# Crystals that contain oxygen: calculated elastic constant C12, elastic constant C33 and density

The table below lists the elastic constant C12, elastic constant C33 and density of 9 crystals that contain oxygen, all calculated with SevenNet-0 in SevenNet.

```
crystal                 C12 (GPa)  C33 (GPa)  density (g/cm³)
La2Ti3PdO10 (I-4m2)         71.77         97              5.6
Ba2Ca2Zn3HgO8 (P4/mmm)      95.27        120              5.8
La3AlO6 (R-3)               97.18        128              5.8
LaCe2O3 (P-3m1)             97.27        198              8.0
SrGe2PbO6 (P4/mmm)         107.81        251              7.6
Sc2SnPbO6 (R3)             114.66        183              6.3
La2YScO6 (P-3m1)           132.01        149              5.1
Sm2TiAlO6 (R-3)            163.33        237              6.9
Ta3RuO8 (R-3)              194.04        374              9.8
```

If we compare the elastic constant C33 with the density, we find that the two rise together for the most part. The tendency does not always hold. For La2YScO6 the elastic constant C33 is 149 GPa, for Ba2Ca2Zn3HgO8 it is 120 GPa. The density of La2YScO6 is 5.1 g/cm³, which is lower than the 5.8 g/cm³ of Ba2Ca2Zn3HgO8. The highest density in the table belongs to Ta3RuO8, at 9.8 g/cm³, and the lowest to La2YScO6, at 5.1 g/cm³.